The following values of the volume per atom, density and formation energy refer to 15 crystals that contain molybdenum and were obtained from r2SCAN calculations performed with the unnamed code. While the other quantities are calculated, the mean atomic mass is fixed by the chemical formula.

| crystal | structure | mean atomic mass (u) | volume per atom (Å³) | density (g/cm³) | formation energy (eV/atom) |
|---|---|---|---|---|---|
| Hf2Ti3MoN6 | Cm | 56.7 | 10.360 | 9.090 | -1.6492 |
| TaMoC2 | P-6 | 75.2 | 11.516 | 10.848 | -0.0599 |
| Cu4Mo | I4/m | 70.0 | 12.394 | 9.382 | 0.3226 |
| TaCu5RhMo | Cm | 87.2 | 13.182 | 10.983 | 0.1364 |
| Ru9Mo | P-6m2 | 100.6 | 13.701 | 12.187 | 0.0199 |
| W2MoSi4Ge2 | Fmm2 | 80.1 | 13.953 | 9.537 | -0.2014 |
| Ta2Mo8Si3Ge3 | C2 | 89.5 | 14.951 | 9.938 | -0.2650 |
| Al10WMo | P321 | 45.8 | 15.121 | 5.030 | -0.2261 |
| RhMo3 | Pm-3n | 97.7 | 15.201 | 10.671 | 0.0125 |
| PtRhMo6 | Pm-3 | 109.2 | 15.348 | 11.816 | -0.0395 |
| W4Mo3 | I4/mmm | 146.2 | 15.781 | 15.381 | -0.0076 |
| Ti2AlMo | P4/mmm | 54.7 | 16.044 | 5.658 | -0.3707 |
| NbAlMo2 | P4/mmm | 77.9 | 16.120 | 8.030 | -0.0847 |
| AgMo | P4/nmm | 101.9 | 16.701 | 10.132 | 0.4501 |
| Rb3Mo2Cl9 | P6_3/mmc | 54.8 | 27.764 | 3.278 | -1.7114 |

Of all entries, the volume per atom is largest for Rb3Mo2Cl9 and smallest for Hf2Ti3MoN6, the values being 27.764 Å³ and 10.360 Å³ respectively. The values of the density and of the volume per atom appear largely unrelated in the present selection. The relation used here is that density equals mean atomic mass divided by volume per atom. Expressed in u and Å³, this ratio is multiplied by 1.6605 to give g/cm³.

These results do not indicate whether every crystal listed can be prepared. Some of them have not been made and exist only in calculations.